Below are 13 crystals that contain oxygen with their band gap and effective electron mass, all calculated with WC using Quantum ESPRESSO. All crystal structures had first been relaxed with PBEsol.

| crystal | band gap (eV) | electron mass (mₑ) |
|---|---|---|
| Hf2ZnCdO6 (R3) | 3.30 | 0.4 |
| Mg2ZnCdO4 (Pm) | 1.38 | 0.2 |
| SnO2 (P3_221) | 1.72 | 0.3 |
| MgScGaO4 (R3m) | 3.20 | 0.4 |
| ScGaO3 (R3m) | 2.05 | 0.3 |
| LiGeBO4 (I-4) | 4.63 | 0.6 |
| ZrHf2Si3O12 (P1) | 4.75 | 2.4 |
| Li2NbAsO6 (R3) | 2.93 | 1.1 |
| Ca2HfSnO6 (Amm2) | 3.23 | 0.4 |
| Mg2GeSnO6 (R3) | 3.15 | 0.3 |
| Ta3NbO10 (Amm2) | 2.74 | 0.9 |
| GeO2 (P3_221) | 3.37 | 0.4 |
| HfO2 (P2_1/c) | 4.00 | 1.3 |

The effective electron mass ranges from 0.2 mₑ for Mg2ZnCdO4 to 2.4 mₑ for ZrHf2Si3O12. Crystals with a larger band gap mostly have a larger effective electron mass.

GeO2 breaks this tendency: its band gap is larger than that of Li2NbAsO6 (3.37 eV against 2.93 eV), yet its effective electron mass is smaller (0.4 mₑ against 1.1 mₑ). The mean effective electron mass is 1.1 mₑ among the 4 crystals that contain hafnium and 0.5 mₑ among the rest.

Calculated with WC, a band gap is usually smaller than the measured one.